**Films with (010) faces: ionisation energy, electron affinity and minimum direct gap**

Values of ionisation energy, electron affinity and minimum direct gap for 10 films with (010) faces follow. They were calculated with TPSS in VASP. All calculations used structures relaxed earlier with r2SCAN.

| crystal | crystal structure | film | ionisation energy (eV) | electron affinity (eV) | minimum direct gap (eV) |
|---|---|---|---|---|---|
| Al2InSb3(010) | Imm2 | 13.3 Å | 4.737 | 4.079 | 1.28 |
| GeSnO4(010) | Cmmm | 10.0 Å | 7.166 | 5.970 | 1.22 |
| RbK2Cl3(010) | Immm | 12.7 Å | 6.164 | 0.911 | 5.25 |
| Cd3SeS2(010) | Imm2 | 6.3 Å | 5.650 | 3.949 | 1.70 |
| Sn3Te2Se(010) | C2/m | 13.1 Å | 4.459 | 3.859 | 0.60 |
| MgZn2Se3(010) | Imm2 | 6.1 Å | 6.135 | 3.756 | 2.44 |
| CdSb(010) | Pbca | 8.3 Å | 4.459 | 3.733 | 0.96 |
| Cd2TeSe(010) | Pmn2_1 | 8.9 Å | 5.497 | 4.009 | 1.49 |
| Li5AlO4(010) | Pmmn | 12.8 Å | 4.768 | 1.351 | 3.44 |
| In3SbAsP(010) | Imm2 | 6.6 Å | 4.670 | 4.426 | 0.74 |

On the whole, the minimum direct gap is larger where the ionisation energy is higher. The trend does not hold for GeSnO4(010) and Li5AlO4(010). GeSnO4(010) has the higher ionisation energy, 7.166 eV against 4.768 eV, but its minimum direct gap is smaller, 1.22 eV against 3.44 eV. The largest minimum direct gap belongs to RbK2Cl3(010), at 5.25 eV. The smallest minimum direct gap belongs to Sn3Te2Se(010), at 0.60 eV.